The calculations used PET-OMAD-S in UPET 0.3.1 and cover 15 point defects in crystals that contain germanium. For each, the table gives the maximum shift of a host atom and defect formation energy.

```
crystal    crystal structure                                                                         defect  max. shift of a host atom (Å)  defect formation energy (eV)
Mg2GeSnO6                 R3                                              Sn interstitial, cell of 41 atoms                           0.77                         6.585
Y5Ge3               P6_3/mcm                                               Y interstitial, cell of 33 atoms                           0.94                         4.626
Si4GeSn                  P-1                                                   Sn vacancy, cell of 35 atoms                           0.98                         3.027
Si5Ge6Sn                Pmm2                                              Si interstitial, cell of 25 atoms                           0.26                         2.927
HfGe2                   Cmcm                                                   Hf vacancy, cell of 29 atoms                           0.18                         2.469
ZrGeSb                P4/nmm                                              Zr interstitial, cell of 25 atoms                           0.40                         2.252
SiGe4Sn3                P3m1                                     Ge vacancy (site 2 of 4), cell of 31 atoms                           1.85                         1.811
GeS                      R3m                                              Cu interstitial, cell of 33 atoms                           0.34                         0.974
Co4Si3Ge                  R3                                               H interstitial, cell of 33 atoms                           0.08                         0.685
ZrPtGe2               Pmn2_1                                              Zr interstitial, cell of 33 atoms                           1.76                         0.508
Si6Ge5C                 Pmm2                                                    C vacancy, cell of 47 atoms                           0.34                         0.403
GeTe                     R3m  Te-on-Ge antisite, −1.6% biaxial strain in the (0001) plane, cell of 32 atoms                           0.18                         0.396
SiGe4Sn                   C2                                              Li interstitial, cell of 25 atoms                           0.24                        -0.216
Si2GeC                  P3m1                                     Si vacancy (site 3 of 6), cell of 35 atoms                           1.90                        -0.799
Si2GeSnC2               P3m1                                            Si-on-Sn antisite, cell of 24 atoms                           0.24                        -1.087
```

The defect formation energy does not follow the maximum shift of a host atom in any clear way here. The maximum shift of a host atom is largest for the Si vacancy in Si2GeC and smallest for the H interstitial in Co4Si3Ge.

Only neutral defects are treated. The energies assume that atoms are exchanged with the pure elements.